## Crystals of space group P4/mmm that contain bromine compared by volume per atom, density and minimum direct gap

The table lists the volume per atom, density and minimum direct gap of 6 crystals of space group P4/mmm that contain bromine, all calculated with AM05 in SIESTA.

| crystal | volume per atom (Å³) | density (g/cm³) | minimum direct gap (eV) |
|---|---|---|---|
| KBaI2Br | 55.2 | 3.1 | 3.77 |
| KSnI2Br | 44.3 | 3.7 | 0.18 |
| CsBr2F | 33.7 | 3.8 | 1.66 |
| KGeI2Br | 37.9 | 3.9 | 0.22 |
| Rb2CdPbBr6 | 38.2 | 4.2 | 2.04 |
| CsPbIBr2 | 45.1 | 4.6 | 1.40 |

In these data, the density does not follow the volume per atom in any clear way. To obtain density, divide the mean atomic mass by the volume per atom. When these are given in u and Å³, a factor of 1.6605 yields g/cm³.